Each row is one of 13 crystals of space group F-43m. The columns give volume per atom and Fermi velocity. Every value was calculated with r2SCAN, using the unnamed plane-wave code.

```
crystal   volume per atom (Å³)  mean Fermi velocity (×10⁵ m/s)
Mg2ZnTl                  21.30                           12.80
LiCdAuSn                 19.20                           10.82
TaW2Mo                   16.24                            7.59
TaNbW2                   16.76                            6.90
Fe2PtPb                  15.98                            5.30
Li2HgBi                  22.86                            5.07
Fe2IrSn                  14.57                            4.32
FeCoPt2                  14.00                            3.77
TiVIrMo                  14.42                            3.53
AlNiWMo                  14.16                            3.25
FeCoPd2                  13.64                            3.03
FeCoNi2                  11.01                            2.84
AlNiRu2                  12.94                            1.63
```

Sorting by Fermi velocity roughly sorts by volume per atom too. The crystals with a higher Fermi velocity mostly show a larger volume per atom. Not every pair fits. For TaW2Mo, the Fermi velocity is 7.59 ×10⁵ m/s, higher than the 5.07 ×10⁵ m/s of Li2HgBi. Its volume per atom of 16.24 Å³ is smaller than the 22.86 Å³ of Li2HgBi. For Fermi velocity, Mg2ZnTl leads with 12.80 ×10⁵ m/s. AlNiRu2 comes last with 1.63 ×10⁵ m/s. The series FeCoNi2 2.84 ×10⁵ m/s, FeCoPd2 3.03 ×10⁵ m/s, FeCoPt2 3.77 ×10⁵ m/s changes one element, moving down its group. The Fermi velocity increases every time. The 3 crystals that contain nickel have a mean Fermi velocity of 2.57 ×10⁵ m/s. The others average 6.31 ×10⁵ m/s.